Each row of the table is one of 10 films with (010) faces that contain tellurium. The columns give the ionisation energy, minimum direct gap and electron affinity from HSE06@PBE calculations. GPAW was used for all of them. These calculations use structures that were relaxed with PBE.

```
crystal	crystal structure	film	ionisation energy (eV)	minimum direct gap (eV)	electron affinity (eV)
Zn4TeSeS2(010)	Cm	6.1 Å	6.4	3.0	3.39
AlAgTeSe(010)	Cc	13.2 Å	6.0	2.3	3.74
Zn2Cd2Hg2Te3Se3(010)	–	9 Å, Se at the surface	5.8	1.4	4.39
Cd3Te2Se(010)	Imm2	20.6 Å	5.7	1.5	4.26
ZnCdHgTe3(010)	Imm2	9.2 Å	5.6	1.7	3.83
BiSb3Te5Se(010)	Cm	4.3 Å	5.4	2.1	3.31
Ge2TeS(010)	Cm	6.0 Å	5.3	1.5	4.04
Ga2Te3(010)	Cc	19.3 Å	5.3	1.6	4.11
TlAgTe(010)	Pnma	9.9 Å	5.2	1.8	3.38
Ge2SnTe2S(010)	Cm	8.4 Å	5.0	1.4	3.81
```

Of all crystals in the table, Zn2Cd2Hg2Te3Se3(010) has the largest electron affinity, at 4.39 eV. The smallest electron affinity belongs to BiSb3Te5Se(010), at 3.31 eV. Look at the electron affinity and the minimum direct gap side by side. Where the electron affinity is larger, the minimum direct gap is mostly smaller. Ga2Te3(010) and Ge2SnTe2S(010) do not fit the tendency. Ga2Te3(010) has a larger electron affinity (4.11 eV, against 3.81 eV for Ge2SnTe2S(010)). Its minimum direct gap is larger all the same (1.6 eV, against 1.4 eV). Zn4TeSeS2(010) and BiSb3Te5Se(010) give another counterexample. Here Zn4TeSeS2(010) has a larger electron affinity than BiSb3Te5Se(010), at 3.39 eV versus 3.31 eV. But the minimum direct gap of Zn4TeSeS2(010) is larger, at 3.0 eV versus 2.1 eV. The electron affinity of Zn4TeSeS2(010) is 3.39 eV, and that of TlAgTe(010) is 3.38 eV. These are close. The minimum direct gap is not: 3.0 eV for Zn4TeSeS2(010), 1.8 eV for TlAgTe(010). Consider the 3 crystals that contain cadmium. Their electron affinity averages 4.16 eV. For all other crystals, the average is 3.68 eV.